The table below gives the Poisson's ratio and bulk modulus of 9 crystals of four elements, calculated with PET-OMat-S in UPET 0.3.1.

```
crystal	structure	Poisson's ratio	bulk modulus (GPa)
Y2Sc3InN6	C2/m	0.23	171.39
Cu3AsSeS3	R3m	0.35	70.44
In2Cu2SeS3	C2	0.33	61.22
SrZnPdGe2	I-4m2	0.31	65.07
Al2GaP2N	Cm	0.26	99.48
CdSiTeC	R3m	0.33	44.37
LuScBiP	P2_1/m	0.36	70.53
AlInAg2Se4	Pm	0.36	41.25
CrWMo2N4	P-3m1	0.25	324.78
```

The highest bulk modulus in the table belongs to CrWMo2N4, at 324.78 GPa, and the lowest to AlInAg2Se4, at 41.25 GPa. On the whole, a higher Poisson's ratio goes with a lower bulk modulus. Compare LuScBiP with In2Cu2SeS3: the Poisson's ratio is 0.36 for LuScBiP and 0.33 for In2Cu2SeS3, so higher for LuScBiP, whereas the bulk modulus of LuScBiP, 70.53 GPa, is higher than that of In2Cu2SeS3, 61.22 GPa.